Below are 11 crystals that contain sodium with their density, volume per atom and band gap. All values were calculated in SIESTA 5.4.2 at the AM05 level.

```
crystal             density (g/cm³)  volume per atom (Å³)  band gap (eV)
NaScBi2Sb2 (Pm)                7.48                  27.0           0.00
NaAu2 (P6/mmm)                12.25                  18.8           0.00
NaLiBi2Te4 (I-4m2)             6.42                  31.0           0.28
NaZr2BiO6 (Fm-3m)              6.09                  13.9           0.77
NaGaTe2 (I-42d)                4.18                  34.6           1.45
NaAuO (Cmme)                   6.97                  18.7           1.69
NaLiTa2O6 (R3)                 7.10                  11.4           3.26
Na2SiO3 (Cmc2_1)               2.58                  13.1           4.00
RbNaF2 (P4/mmm)                3.25                  18.7           4.93
NaCl (rock salt)               2.10                  23.1           5.09
NaF (rock salt)                2.72                  12.8           6.16
```

Split by whether they contain bismuth: 3 crystals do, with a mean band gap of 0.35 eV, and the rest average 3.32 eV. The density broadly runs against the band gap: a larger band gap usually comes with a lower density. Compare NaLiTa2O6 with NaZr2BiO6: NaLiTa2O6 has the larger band gap (3.26 eV against 0.77 eV) but the higher density (7.10 g/cm³ against 6.09 g/cm³). Band gaps from AM05 are usually smaller than measured ones.